**Computed density and volume per atom for crystals that contain boron**

Using VASP 6.6.1 with r2SCAN, the density and volume per atom were computed for 13 crystals that contain boron. The table below summarises the results. The mean atomic mass was determined from the chemical formula and not from the calculations.

| crystal | mean atomic mass (u) | density (g/cm³) | volume per atom (Å³) |
|---|---|---|---|
| MnW3B8 (Pm) | 58 | 10.66 | 8.992 |
| Ru4GeB (P4mm) | 81 | 10.27 | 13.145 |
| LaRh3B (Pm-3m) | 92 | 9.85 | 15.457 |
| LaRu3B2 (P6/mmm) | 77 | 9.44 | 13.590 |
| WB4 (Immm) | 45 | 8.82 | 8.550 |
| Cr3AlB4 (Pmmm) | 28 | 5.46 | 8.594 |
| AlB2Sb3 (I-4m2) | 69 | 5.28 | 21.697 |
| ZnGeB4 (Pmmm) | 30 | 5.20 | 9.642 |
| Ti2GaB (P6_3/mmc) | 44 | 4.97 | 14.736 |
| Sc2InB2N5 (Immm) | 30 | 4.90 | 10.038 |
| Al3B5As8 (Cm) | 46 | 4.38 | 17.385 |
| GeB4 (R-3m) | 23 | 3.97 | 9.699 |
| TiBO3 (R-3c) | 21 | 3.78 | 9.379 |

The highest density in the table was that of MnW3B8 (10.66 g/cm³), and the lowest was that of TiBO3 (3.78 g/cm³). The table showed a tendency for the mean atomic mass to be higher in crystals where the density was higher. One exception was Cr3AlB4, whose density of 5.46 g/cm³ was higher than the 4.38 g/cm³ of Al3B5As8, while its mean atomic mass, 28 u, was lower than that of Al3B5As8, 46 u. Although the atoms of Al3B5As8 were heavier on average, Al3B5As8 was less dense than Cr3AlB4. This was because each atom occupied more volume, 17.385 Å³ compared with 8.594 Å³. The crystals AlB2Sb3 and ZnGeB4 had nearly the same density (5.28 g/cm³ and 5.20 g/cm³) but clearly different values of mean atomic mass (69 u and 30 u).